### The elastic constant C12 and electron–phonon coupling constant of crystals with the Heusler structure

This table contains the elastic constant C12 and electron–phonon coupling constant of 9 crystals with the Heusler structure. All values were obtained from calculations with r2SCAN in the unnamed code.

\begin{tabular}{lrr}
\hline
crystal & C12 (GPa) & electron–phonon coupling λ \\
\hline
TiNbMo2 & 154 & 0.77 \\
TaNb2W & 163 & 0.71 \\
Al2CoAg & 136 & 0.51 \\
AlGaRu2 & 167 & 0.40 \\
TiAlNi2 & 153 & 0.68 \\
Al2CoRu & 130 & 0.12 \\
TaWMo2 & 164 & 0.24 \\
TaNbMo2 & 152 & 0.27 \\
Al2CuRh & 157 & 0.51 \\
\hline
\end{tabular}

For the crystals considered here, the electron–phonon coupling constant and the elastic constant C12 vary largely independently of each other. Among these crystals, the electron–phonon coupling constant is largest for TiNbMo2 (0.77) and smallest for Al2CoRu (0.12).